**Table of electron affinity, minimum direct gap and ionisation energy for films with (111) faces**

We calculated the electron affinity, minimum direct gap and ionisation energy of 7 films with (111) faces with PBEsol, using ABINIT. The results are listed below.

```
crystal     crystal structure              film  electron affinity (eV)  minimum direct gap (eV)  ionisation energy (eV)
Li2Te(111)       antifluorite            11.2 Å                    1.82                      3.1                     4.5
C(111)                diamond   8.2 Å, H-capped                    0.83                      2.8                     3.7
Si(111)               diamond  15.7 Å, H-capped                    3.91                      1.6                     4.7
Li2O(111)        antifluorite            13.2 Å                    0.90                      3.1                     4.0
CaCl2(111)           fluorite             7.6 Å                    2.11                      5.2                     7.3
Mg2Ge(111)       antifluorite            11.0 Å                    2.85                      0.8                     3.3
Li2Se(111)       antifluorite             6.9 Å                    1.51                      3.2                     4.7
```

The minimum direct gap ranges from 0.8 eV for Mg2Ge(111) to 5.2 eV for CaCl2(111). The ionisation energy and the minimum direct gap tend to rise together: a higher ionisation energy usually comes with a larger minimum direct gap. Si(111) and Li2O(111) go against this tendency. Si(111) has the higher ionisation energy (4.7 eV against 4.0 eV), yet its minimum direct gap is smaller: 1.6 eV against 3.1 eV.